## Calculated mean nearest-neighbour distance and band gap of crystals of three elements

For 10 crystals of three elements, the mean nearest-neighbour distance and band gap were calculated with PBEsol using Quantum ESPRESSO, and the results are collected in the table below.

```
crystal           mean nearest-neighbour distance (Å)  band gap (eV)
VGaPt2 (Heusler)                               2.6648          0.000
LaAl2Ni (Cmmm)                                 2.6257          0.000
InAlN2 (P-6m2)                                 2.0547          0.689
SrPbSe2 (P4/mmm)                               3.0750          0.743
Ca2TeS (P4/mmm)                                3.0000          1.548
Al2AsP (P3m1)                                  2.3938          1.588
Mg3ZnO4 (Pmm2)                                 2.0065          1.823
Sc3NO3 (R-3m)                                  2.0593          1.854
GaAlN2 (Pmc2_1)                                1.9050          2.974
ZrGeO4 (P2/c)                                  1.9156          3.403
```

The mean band gap is 2.360 eV among the 3 crystals that contain oxygen and 1.077 eV among the rest. There is a broad tendency for a larger band gap to go with a smaller mean nearest-neighbour distance. The tendency does not hold for SrPbSe2 and LaAl2Ni. The band gap is 0.743 eV for SrPbSe2 and 0.000 eV for LaAl2Ni, while the mean nearest-neighbour distance is 3.0750 Å and 2.6257 Å respectively, so the mean nearest-neighbour distance of SrPbSe2 is larger.